**Table of band gap and ionisation energy for films that contain strontium**

The following table gives calculated values for 6 films that contain strontium: the band gap and ionisation energy, obtained with LDA in GPAW. All crystal structures had first been relaxed with r2SCAN, and the calculations start from these.

| crystal | crystal structure | film | band gap (eV) | ionisation energy (eV) |
|---|---|---|---|---|
| SrAlSnH(11-20) | P3m1 | 8.9 Å | 0.40 | 4.12 |
| SrAl2GaAs(11-20) | P3m1 | 4.2 Å | 0.67 | 4.09 |
| BaSrO2(11-20) | P-6m2 | 9.1 Å | 1.02 | 2.46 |
| SrCaTe2(110) | P4/mmm | 12.9 Å | 1.73 | 4.80 |
| Sr2ZrTiO6(100) | I4/m | 11.2 Å | 2.85 | 6.47 |
| SrSO3(010) | P2_1/m | 5.3 Å | 4.08 | 6.03 |

The largest band gap belongs to SrSO3(010), at 4.08 eV. The smallest band gap belongs to SrAlSnH(11-20), at 0.40 eV. On the whole, the ionisation energy and the band gap rise together: where the ionisation energy is higher, the band gap is mostly larger too. An exception can be seen in SrAlSnH(11-20) and BaSrO2(11-20). With an ionisation energy of 4.12 eV against 2.46 eV, SrAlSnH(11-20) has the higher ionisation energy, and still its band gap is smaller: 0.40 eV against 1.02 eV for BaSrO2(11-20). If we take only the 3 crystals that contain oxygen, the mean band gap is 2.65 eV. The crystals outside this group give a mean of 0.93 eV.